## Computed maximum zone-centre phonon frequency without LO shift and minimum optical phonon frequency for crystals that contain tin

Take 11 crystals that contain tin. Their maximum zone-centre phonon frequency without LO shift and minimum optical phonon frequency, as listed below, were obtained from PET-OMAD-S calculations in UPET 0.3.1. The mean atomic mass is the exception among the columns. It follows from the formula alone.

| crystal | structure | max. phonon at Γ, no LO shift (cm⁻¹) | mean atomic mass (u) | min. optical phonon at Γ (cm⁻¹) |
|---|---|---|---|---|
| NbSnC2 | P-3m1 | 663.6 | 59 | -147.70 |
| Ge2Sn5C3 | R3m | 608.8 | 77 | 21.51 |
| Si3Sn3P8 | Pm | 523.4 | 49 | -157.24 |
| Si14GeSn | P-42m | 487.9 | 37 | 75.72 |
| Ge2SnPb | R3m | 213.3 | 118 | 16.27 |
| KSnAs | P6_3mc | 209.3 | 78 | 36.47 |
| Y2GaSn2Sb | Amm2 | 185.7 | 101 | 43.97 |
| Ge3SnSe4 | Cm | 181.6 | 82 | 58.21 |
| MgAgHgSn | F-43m | 153.1 | 113 | 63.44 |
| Ag2Sn | antifluorite | 150.1 | 111 | 90.54 |
| Sn3TeSe2 | Immm | 123.9 | 107 | -37.23 |

NbSnC2 has the highest maximum zone-centre phonon frequency without LO shift here, 663.6 cm⁻¹. Sn3TeSe2 has the lowest, 123.9 cm⁻¹. Put the mean atomic mass next to the maximum zone-centre phonon frequency without LO shift. Where the mean atomic mass is higher, the maximum zone-centre phonon frequency without LO shift is mostly lower.

Ge2SnPb and Ge3SnSe4 break the pattern. The mean atomic mass of Ge2SnPb is higher: 118 u against 82 u. But its maximum zone-centre phonon frequency without LO shift is higher: 213.3 cm⁻¹ against 181.6 cm⁻¹. The mean atomic mass of Ge2Sn5C3 is 77 u. That of KSnAs is 78 u, nearly the same. But their maximum zone-centre phonon frequency without LO shift values, 608.8 cm⁻¹ and 209.3 cm⁻¹, are clearly apart.

If you see a negative phonon frequency below, read it as imaginary. Imaginary frequencies mean the structure is not stable. It would not stay in this form.